For 13 crystals of space group P-6m2 that contain molybdenum we calculated the elastic constant C13 and maximum zone-centre phonon frequency without LO shift with PET-MAD-S 1.6, using UPET 0.3.1. The results are collected in the table below.

| crystal | C13 (GPa) | max. phonon at Γ, no LO shift (cm⁻¹) |
|---|---|---|
| Mg2MoP2F | 79.5 | 606.56 |
| Mg2MoN2F | 86.4 | 646.16 |
| Mg2MoAs2F | 68.0 | 607.49 |
| NbCu6Mo | 119.9 | 258.19 |
| WMo3N4 | 154.0 | 610.22 |
| Ta2MoN3 | 110.9 | 783.48 |
| TiMo3N4 | 139.9 | 617.97 |
| TaMoN2 | 130.6 | 653.72 |
| Mo2SiP | 96.2 | 455.74 |
| Nb2Mo3N5 | 137.7 | 715.83 |
| Hf2Mo2CN3 | 178.7 | 570.84 |
| HfMo3N4 | 149.2 | 652.93 |
| NbW4MoC6 | 150.0 | 787.27 |

The elastic constant C13 spans a range from 68.0 GPa for Mg2MoAs2F up to 178.7 GPa for Hf2Mo2CN3. The elastic constant C13 and the maximum zone-centre phonon frequency without LO shift of these crystals do not follow each other in any clear way.